Below are the band gap and ionisation energy of 9 films that contain gallium. All values were calculated at the PBE level with Quantum ESPRESSO 7.5.

| crystal | crystal structure | film | band gap (eV) | ionisation energy (eV) |
|---|---|---|---|---|
| AlGaO3(11-20) | R-3 | 9.9 Å | 2.22 | 7.04 |
| Ga2O3(100) | – | 12 Å, Ga at the surface | 2.03 | 7.04 |
| Ga4InP5(100) | Imm2 | 4.0 Å | 1.92 | 5.57 |
| AlGa5N6(10-10) | P31m | 9.6 Å | 1.91 | 5.89 |
| GaCuSe2(110) | I-42d | 4.0 Å | 1.78 | 5.53 |
| Ga5SbP4(100) | Imm2 | 4.0 Å | 1.72 | 5.42 |
| ScGaN2(010) | Pmmn | 9.0 Å | 1.61 | 4.19 |
| Al2GaP2N(100) | I-4m2 | 3.7 Å | 1.46 | 5.09 |
| Ga2InN3(010) | Imm2 | 15.0 Å | 0.79 | 5.83 |

Ga2InN3(010) shows the smallest band gap (0.79 eV), and AlGaO3(11-20) the largest (2.22 eV). As a rule, though not without exceptions, a higher ionisation energy goes together with a larger band gap in this table. This does not hold for Ga2InN3(010) and Ga5SbP4(100). Although the ionisation energy of Ga2InN3(010) is higher (5.83 eV compared with 5.42 eV), its band gap is smaller (0.79 eV compared with 1.72 eV).